## Density of states near the Fermi level and net spin moment per atom for a set of crystals that contain iron

For this report I calculated the density of states near the Fermi level and net spin moment per atom of 14 crystals that contain iron, using vdW-DF-cx in SIESTA, and the results are gathered in the table below. All structures had first been relaxed with PBE, and these relaxed structures were then used for the calculations. The column for mean atomic mass follows from the formula alone and did not need any calculation.

```
crystal     structure  DOS within 0.2 eV of the Fermi level (states/eV per atom)  net moment per atom (μB)  mean atomic mass (u)
FeCuRe2          Pmm2                                                       0.78                       0.4                122.95
Fe3Pt      Cu3Au type                                                       1.07                       2.1                 90.65
BaFeSbF        P4/nmm                                                       0.83                       0.0                 83.48
Fe3Ni4Hg         Pmmm                                                       0.81                       1.3                 75.36
FeCu         I4_1/amd                                                       0.90                       1.2                 59.70
FeCo4            Immm                                                       1.02                       1.8                 58.32
FeNi3      Cu3Au type                                                       0.75                       1.2                 57.98
FeNi             P2/m                                                       0.82                       1.6                 57.27
FeNi          WC type                                                       0.88                       1.6                 57.27
Fe3Ni2           Immm                                                       0.87                       1.8                 56.98
La2FeCoO6      P4/mmm                                                       0.56                       0.5                 48.86
YFe2B2         I4/mmm                                                       0.77                       0.2                 44.44
FeCoB2           Amm2                                                       0.65                       0.2                 34.10
CrFe3O6            R3                                                       0.63                       0.7                 31.55
```

Looking at the net spin moment per atom, the two ends of the range are Fe3Pt at 2.1 μB and BaFeSbF at 0.0 μB. The data suggest that the density of states near the Fermi level tends to increase with the net spin moment per atom, even if not every crystal follows this. FeNi3 goes against this. Its net spin moment per atom is larger than that of BaFeSbF (1.2 μB against 0.0 μB), yet its density of states near the Fermi level is lower (0.75 states/eV per atom against 0.83 states/eV per atom). A further exception is found with FeNi (P2/m) and FeCu. Here FeNi (P2/m) has the larger net spin moment per atom (1.6 μB against 1.2 μB), yet its density of states near the Fermi level is lower than that of FeCu (0.82 states/eV per atom against 0.90 states/eV per atom). Averaged over the 5 crystals that contain nickel, the net spin moment per atom is 1.5 μB, compared with 0.8 μB for the rest.